Below are 10 films with (110) faces with their electron affinity, minimum direct gap and ionisation energy, as calculated in GPAW with PBE0@PBE. These calculations start from structures that had already been relaxed with PBEsol.

```
crystal        crystal structure                     film  electron affinity (eV)  minimum direct gap (eV)  ionisation energy (eV)
HfSiO4(110)             I4_1/amd                    7.0 Å                   2.673                    6.853                   9.525
Si2N2O(110)               Cmc2_1                   18.8 Å                   2.063                    6.245                   8.114
BN(110)                        –    8 Å, B at the surface                   3.292                    5.341                   7.894
Cs2PtBr6(110)              Fm-3m                   11.3 Å                   4.451                    3.127                   7.561
RbBr(110)              rock salt                    9.7 Å                   1.108                    5.700                   6.808
ZnSe(110)            zinc blende                    6.0 Å                   3.120                    3.683                   6.740
AlP(110)             zinc blende                    5.8 Å                   4.705                    1.922                   6.415
ZnCdTe2(110)               I-42d                    6.7 Å                   3.079                    3.114                   6.082
BaSrTe2(110)                   –  10 Å, Sr at the surface                   2.101                    3.315                   5.223
C(110)                   diamond          6.3 Å, H-capped                   0.573                    3.660                   4.233
```

On the whole, the minimum direct gap and the ionisation energy go up together: a larger minimum direct gap tends to come with a higher ionisation energy. C(110) and AlP(110) go the other way. Although the minimum direct gap of C(110) (3.660 eV) is larger than that of AlP(110) (1.922 eV), the ionisation energy of C(110) (4.233 eV) is lower than that of AlP(110) (6.415 eV). With a minimum direct gap of 3.683 eV for ZnSe(110) and 3.660 eV for C(110), the two are almost equal there, yet the ionisation energy is 6.740 eV against 4.233 eV. The largest minimum direct gap in the table belongs to HfSiO4(110) (6.853 eV), the smallest minimum direct gap to AlP(110) (1.922 eV).